## Calculated values of density of states near the Fermi level and lattice parameter a for crystals with the antifluorite structure

Calculations with HISS, carried out in the unnamed code, gave the density of states near the Fermi level and lattice parameter a of 8 crystals with the antifluorite structure shown in the table.

| crystal | DOS within 0.2 eV of the Fermi level (states/eV per atom) | a (Å) |
|---|---|---|
| Be2Si | 0.082 | 5.270 |
| Cd2Si | 0.140 | 6.410 |
| Zn2Si | 0.152 | 5.876 |
| In2Au | 0.287 | 6.550 |
| In2Ag | 0.308 | 6.633 |
| In2Pd | 0.312 | 6.379 |
| In2Rh | 0.396 | 6.292 |
| Al2Co | 0.458 | 5.565 |

Of the crystals in the table, Al2Co had the highest density of states near the Fermi level (0.458 states/eV per atom) and Be2Si the lowest density of states near the Fermi level (0.082 states/eV per atom). In this set of crystals, the density of states near the Fermi level varied without any apparent dependence on the lattice parameter a.

Grouping the crystals showed that the 3 that contain silicon had an average density of states near the Fermi level of 0.125 states/eV per atom, while the remaining ones had an average of 0.352 states/eV per atom. For Cd2Si and In2Pd, the lattice parameter a was almost equal, 6.410 Å versus 6.379 Å, while the density of states near the Fermi level was 0.140 states/eV per atom for Cd2Si and 0.312 states/eV per atom for In2Pd.